I ran 10 films that contain tin through GPAW at the PBE level. The table gives their ionisation energy, band gap and electron affinity. The structures were relaxed first, with PBEsol. These calculations used them as they were.

```
crystal	crystal structure	film	ionisation energy (eV)	band gap (eV)	electron affinity (eV)
PbSnS2(10-10)	R-3m	7.1 Å	4.8	0.7	4.0
GeSnO4(001)	P-42_1m	6.1 Å	7.8	1.4	6.4
TiSnO4(010)	Cmmm	10.0 Å	7.1	1.7	5.5
Mg2ZnSnO4(110)	–	8 Å, Sn at the surface	4.5	1.9	2.6
Ge2SnTe2Se(11-20)	P3m1	6.3 Å	4.5	0.5	4.0
SiSn(110)	zinc blende	10.6 Å, H-capped	4.5	1.1	3.5
GeSnTe2(010)	Cm	4.3 Å	4.3	0.7	3.6
SnSiO4(100)	Pmn2_1	5.9 Å	7.3	1.4	5.9
Si3GeSn2(100)	Imm2	4.1 Å, H-capped	4.8	1.5	3.3
Cd2SnO4(010)	Pbam	9.9 Å	5.9	0.7	5.2
```

If you sort by ionisation energy, the electron affinity mostly rises along with it. A higher ionisation energy tends to mean a larger electron affinity. The trend breaks for Si3GeSn2(100) and Ge2SnTe2Se(11-20). Their ionisation energies are 4.8 eV and 4.5 eV, their electron affinities 3.3 eV and 4.0 eV. So Si3GeSn2(100) has the higher ionisation energy but a smaller electron affinity. The 5 crystals that contain oxygen have a mean electron affinity of 5.1 eV. The others average 3.7 eV.